Density, net spin moment per atom, mean nearest-neighbour distance and formation energy for a set of crystals of four elements

This table holds the density, net spin moment per atom, mean nearest-neighbour distance and formation energy that I calculated for 8 crystals of four elements. The calculations were done with PBEsol in SIESTA.

| crystal | structure | density (g/cm³) | net moment per atom (μB) | mean nearest-neighbour distance (Å) | formation energy (eV/atom) |
|---|---|---|---|---|---|
| SrCaMn2Bi4 | P4mm | 8.166 | 0.969 | 3.050 | −0.26 |
| Ca3VAs2C | P-6m2 | 3.642 | 0.326 | 2.566 | −0.31 |
| MnFeCo3Ni3 | R-3m | 9.067 | 1.422 | 2.462 | −0.01 |
| MnZnCd2S4 | Cm | 4.371 | 0.625 | 2.395 | −0.65 |
| ZnCdNiO3 | Imm2 | 6.146 | 0.336 | 1.992 | −0.99 |
| ZrHfV2O8 | C222 | 5.610 | 0.166 | 1.948 | −2.98 |
| Li2CoNiO4 | C2/m | 4.988 | 0.127 | 1.946 | −1.53 |
| Hf2TiVO8 | P2 | 6.508 | 0.083 | 1.935 | −3.21 |

The largest value of mean nearest-neighbour distance in this set, 3.050 Å, is that of SrCaMn2Bi4. The smallest, 1.935 Å, is that of Hf2TiVO8. Sorting by mean nearest-neighbour distance shows a tendency: the crystals with a larger mean nearest-neighbour distance mostly have a higher formation energy. This does not hold for SrCaMn2Bi4 and MnFeCo3Ni3. Although SrCaMn2Bi4 has the larger mean nearest-neighbour distance (3.050 Å against 2.462 Å), its formation energy of −0.26 eV/atom is lower than that of MnFeCo3Ni3, −0.01 eV/atom.